For 16 crystals that contain aluminium, the formation energy and volume per atom were calculated with revTPSS in VASP 6.6.1 and are given in the table.

```
crystal,structure,formation energy (eV/atom),volume per atom (Å³)
LaYAl2O6,I-42m,-3.390,10.547
LaLuAl2O6,Imm2,-3.373,10.300
Sr2NbAlO6,I4/m,-2.994,12.056
LaAl2BiO6,P-3m1,-2.512,13.312
AlMoN2,P-3m1,-0.758,9.241
YAl2InN4,Cmmm,-0.701,11.467
Al4CoNiRu2,R-3m,-0.675,12.361
AlGaCo2,P4/mmm,-0.497,11.307
Al4SbAsP2,Pm,-0.370,23.228
Al4SbAs2P,R3m,-0.351,23.862
Al2SbAs,R3m,-0.231,26.146
TaAl,Cmmm,-0.221,16.390
Cs2AlAgH6,Fm-3m,-0.096,14.515
NbAl12,Im-3,-0.065,16.900
TaAl12,Im-3,-0.043,16.877
AlW,Cmmm,0.016,15.126
```

Crystals with a larger volume per atom tend to have a higher formation energy as well. Al4SbAs2P does not follow this tendency. Compared with AlW, it has the larger volume per atom (23.862 Å³ against 15.126 Å³), but the lower formation energy (-0.351 eV/atom against 0.016 eV/atom). The mean volume per atom is 24.412 Å³ for the 3 crystals that contain arsenic and 13.108 Å³ for all others in the table.